**Point defects in crystals that contain molybdenum: calculated distance to the site's neighbours and change in volume per atom**

Here we compare 11 point defects in crystals that contain molybdenum in terms of their distance to the site's neighbours and change in volume per atom. The values were computed with HSE06, using the unnamed plane-wave code.

```
crystal   crystal structure                      defect  mean distance to neighbours (Å)  change in volume (%)
BaMoO3     cubic perovskite                     12.5% K                             2.83                  −1.0
Mo3Te4                  R-3  Cr-doped, cell of 28 atoms                             2.66                  −0.9
Ga2Mo2C            P6_3/mmc  Al-doped, cell of 40 atoms                             2.89                   0.0
Mo3Sn                 Pm-3n  Bi-doped, cell of 32 atoms                             2.87                   0.6
Mo                      bcc  Na-doped, cell of 32 atoms                             2.78                   0.2
MoP                 WC type  Pb-doped, cell of 36 atoms                             2.64                   3.4
GaMo2C             P6_3/mmc  Ge-doped, cell of 32 atoms                             2.87                   0.1
Al3Ru4Mo             I4/mmm  Ir-doped, cell of 32 atoms                             2.62                   0.1
Mo3Se4                  R-3  Ti-doped, cell of 28 atoms                             2.77                   1.8
Ir3Mo              P6_3/mmc  Pt-doped, cell of 24 atoms                             2.73                   0.3
MoN                 WC type  Ti-doped, cell of 36 atoms                             2.13                  −0.3
```

The distance to the site's neighbours is largest for Al-doped Ga2Mo2C (2.89 Å) and smallest for Ti-doped MoN (2.13 Å). Knowing the distance to the site's neighbours of a crystal here tells us little about its change in volume per atom, since the two do not appear to be related in any clear way. Pb-doped MoP and Ir-doped Al3Ru4Mo have almost equal distance to the site's neighbours, 2.64 Å and 2.62 Å, yet their change in volume per atom is quite different: 3.4 % for the first and 0.1 % for the second.